Computed Fermi velocity and lattice parameter c, crystals with the wurtzite structure

Here we list 11 crystals with the wurtzite structure together with their Fermi velocity and lattice parameter c. The values are results of PBEsol calculations that we run in VASP.

```
crystal  mean Fermi velocity (×10⁵ m/s)  c (Å)
MnN                               2.766  5.172
IrSi                              5.874  6.108
CuS                               4.522  6.190
MnS                               1.772  6.338
CrSe                              3.168  6.812
TiS                               1.754  7.146
ZrAs                              1.621  7.818
GaSn                              8.942  7.873
InS                               4.198  8.138
LuSe                              2.519  8.230
WAs                               3.456  8.815
```

At the top of the range for Fermi velocity stands GaSn with 8.942 ×10⁵ m/s. At the bottom stands ZrAs with 1.621 ×10⁵ m/s. In this table, Fermi velocity and lattice parameter c show no clear relation.